### Crystals of two elements: band gaps

Here we consider 7 crystals of two elements and report their band gaps, which were calculated at the PBE0@PBE level with GPAW 26.7.0. The structures used here had previously been relaxed with PBEsol. Unlike the other columns, the mean atomic mass is fixed by the formula and needs no calculation.

| crystal | band gap (eV) | mean atomic mass (u) |
|---|---|---|
| PbI2 (rutile) | 3.184 | 153.67 |
| PbF2 (Pnma) | 6.317 | 81.73 |
| HfO2 (Pca2_1) | 7.001 | 70.16 |
| BeTe (zinc blende) | 3.246 | 68.31 |
| SrO (P4/nmm) | 5.568 | 51.81 |
| AlF3 (R-3c) | 11.064 | 20.99 |
| SiO2 (C2/c) | 8.291 | 20.03 |

The band gap ranges from 3.184 eV for PbI2 to 11.064 eV for AlF3. The mean atomic mass and the band gap broadly move in opposite directions: where the mean atomic mass is higher, the band gap is usually smaller. Among the departures from this tendency is PbF2. Its mean atomic mass of 81.73 u exceeds the 68.31 u of BeTe, whereas its band gap (6.317 eV) is larger than the 3.246 eV found for BeTe. Likewise, HfO2 has a higher mean atomic mass than SrO (70.16 u and 51.81 u, respectively), but the band gap of HfO2 is larger: 7.001 eV, compared with 5.568 eV for SrO.